Calculated work function and density of states near the Fermi level: films that contain nickel

Below are work function and density of states near the Fermi level for 12 films that contain nickel. The values were computed with r2SCAN+rVV10, using the unnamed plane-wave code. The calculations use structures relaxed earlier with PBE.

<table>
<tr><th>crystal</th><th>crystal structure</th><th>film</th><th>work function (eV)</th><th>DOS within 0.2 eV of the Fermi level (states/eV per atom)</th></tr>
<tr><td>FeNi(101)</td><td>P4/mmm</td><td>8.2 Å</td><td>4.983</td><td>0.73</td></tr>
<tr><td>Al2Ni3Cu3(11-20)</td><td>R-3m</td><td>8.1 Å</td><td>4.945</td><td>0.57</td></tr>
<tr><td>HfNi4As2(001)</td><td>P4_2/mnm</td><td>9.4 Å</td><td>4.640</td><td>0.77</td></tr>
<tr><td>Ni2SiGe(010)</td><td>Pmc2_1</td><td>11.5 Å</td><td>4.475</td><td>0.50</td></tr>
<tr><td>Fe3Co2Ni(11-20)</td><td>P-3m1</td><td>8.0 Å</td><td>4.921</td><td>0.57</td></tr>
<tr><td>Ni3RuN(010)</td><td>C2/m</td><td>11.8 Å</td><td>4.983</td><td>0.90</td></tr>
<tr><td>NiRu5(100)</td><td>Pmn2_1</td><td>5.4 Å</td><td>4.602</td><td>1.51</td></tr>
<tr><td>NiPtRu2(010)</td><td>C2/m</td><td>6.7 Å</td><td>4.805</td><td>1.64</td></tr>
<tr><td>TiZn2Ni2Au(110)</td><td>P4mm</td><td>4.2 Å</td><td>4.448</td><td>0.66</td></tr>
<tr><td>Fe2CoNi(010)</td><td>Cm</td><td>3.8 Å</td><td>4.120</td><td>0.77</td></tr>
<tr><td>NiPtSi(11-20)</td><td>P3m1</td><td>7.8 Å</td><td>5.053</td><td>0.54</td></tr>
<tr><td>HfFe2Ni2As2(001)</td><td>–</td><td>8 Å, Fe at the surface</td><td>4.251</td><td>0.70</td></tr>
</table>

The data show no clear dependence of density of states near the Fermi level on work function. The largest work function belongs to NiPtSi(11-20), at 5.053 eV. The smallest belongs to Fe2CoNi(010), at 4.120 eV.